## Calculated defect formation energy, outward shift of the neighbours and maximum shift of a host atom of point defects in crystals that contain germanium

For 8 point defects in crystals that contain germanium, the table shows defect formation energy, outward shift of the neighbours and maximum shift of a host atom. These are results of PBEsol calculations run in the unnamed plane-wave code.

```
crystal     crystal structure                                      defect  defect formation energy (eV)  mean outward shift of neighbours (Å)  max. shift of a host atom (Å)
ThGeSe                 I4/mmm                Se vacancy, cell of 29 atoms                         4.074                                 0.014                           0.05
Co3NiSi3Ge                 R3                Ni vacancy, cell of 31 atoms                         1.286                                -0.042                           0.11
Y2SiGeO7                   Cm         Si-on-Ge antisite, cell of 55 atoms                        -3.526                                -0.104                           0.13
SiGe2Sn                 P-4m2         Ge-on-Sn antisite, cell of 32 atoms                        -0.132                                -0.131                           0.13
Zr2TaGe2               P4/mbm                Ta vacancy, cell of 39 atoms                         2.525                                -0.015                           0.14
Si6GeSnO16                 C2   O vacancy (site 4 of 8), cell of 23 atoms                         3.416                                -0.069                           0.50
SiGe3O8                    C2   O vacancy (site 3 of 4), cell of 23 atoms                         3.951                                -0.291                           0.52
SiGe                       Cm  Si vacancy (site 5 of 5), cell of 29 atoms                         2.784                                -0.471                           1.19
```

At the top of the range in maximum shift of a host atom stands the Si vacancy in SiGe, with 1.19 Å. At the bottom stands the Se vacancy in ThGeSe, with 0.05 Å. Crystals with a larger maximum shift of a host atom mostly have a smaller outward shift of the neighbours. The O vacancy in Si6GeSnO16 goes against this. Its maximum shift of a host atom is larger than that of the Ge-on-Sn antisite in SiGe2Sn (0.50 Å against 0.13 Å), yet its outward shift of the neighbours is larger (-0.069 Å against -0.131 Å). Each defect is neutral, and its energy assumes that atoms come from or go to the pure elements.